The table lists the band gaps of 6 crystals with the half-Heusler structure, calculated with WC in Quantum ESPRESSO 7.5. Before these calculations, the crystal structures were relaxed with PBEsol. Only the mean atomic mass is taken from the formula. The calculations do not supply it.

| crystal | mean atomic mass (u) | band gap (eV) |
|---|---|---|
| ZrCoBi | 119.71 | 1.01 |
| NbFeSb | 90.17 | 0.53 |
| ZrPdSn | 105.45 | 0.50 |
| PtIrSi | 138.46 | 0.00 |
| TiPtSi | 90.34 | 0.00 |
| CoPtSi | 94.03 | 0.00 |

The mean atomic mass gives no clear guide to the band gap here. NbFeSb and TiPtSi nearly match in mean atomic mass (90.17 u, 90.34 u). In band gap they clearly do not (0.53 eV, 0.00 eV).

As a rule, WC band gaps are smaller than measured band gaps.